Tabulated volume per atom and density of crystals that contain gallium

The table below lists the volume per atom and density of 8 crystals that contain gallium, as calculated with PBE+D3(BJ) in VASP. Unlike the other columns, the mean atomic mass derives from the chemical formula alone.

\begin{tabular}{lrrrr}
\hline
crystal & structure & volume per atom (Å³) & mean atomic mass (u) & density (g/cm³) \\
\hline
GaAg & WC type & 16.76 & 88.80 & 8.797 \\
GaAs & rock salt & 18.79 & 72.32 & 6.390 \\
GaSe & rock salt & 20.28 & 74.35 & 6.089 \\
AlGaAu2Se3S & P3m1 & 22.85 & 94.95 & 6.902 \\
GaSe & C2/m & 23.87 & 74.35 & 5.172 \\
Ga4In2Se3S3 & Cm & 24.50 & 70.14 & 4.754 \\
Al3GaTeSe3 & Cm & 25.96 & 64.40 & 4.119 \\
Ga8Te4SeS3 & P3m1 & 26.04 & 77.71 & 4.955 \\
\hline
\end{tabular}

The largest volume per atom in the table belongs to Ga8Te4SeS3 (26.04 Å³). The smallest belongs to GaAg (16.76 Å³). A tendency is apparent: where the density is higher, the volume per atom is usually smaller.

This does not hold for AlGaAu2Se3S and GaAs. The density is 6.902 g/cm³ for AlGaAu2Se3S and 6.390 g/cm³ for GaAs, whereas the volume per atom is 22.85 Å³ for AlGaAu2Se3S and 18.79 Å³ for GaAs, so that the volume per atom of AlGaAu2Se3S is larger. AlGaAu2Se3S is denser than GaAs although it has the larger volume per atom. The reason is that its atoms are heavier on average, with a mean atomic mass of 94.95 u against 72.32 u. A mean volume per atom of 24.46 Å³ is obtained for the 3 crystals that contain sulfur, against 21.13 Å³ for all others.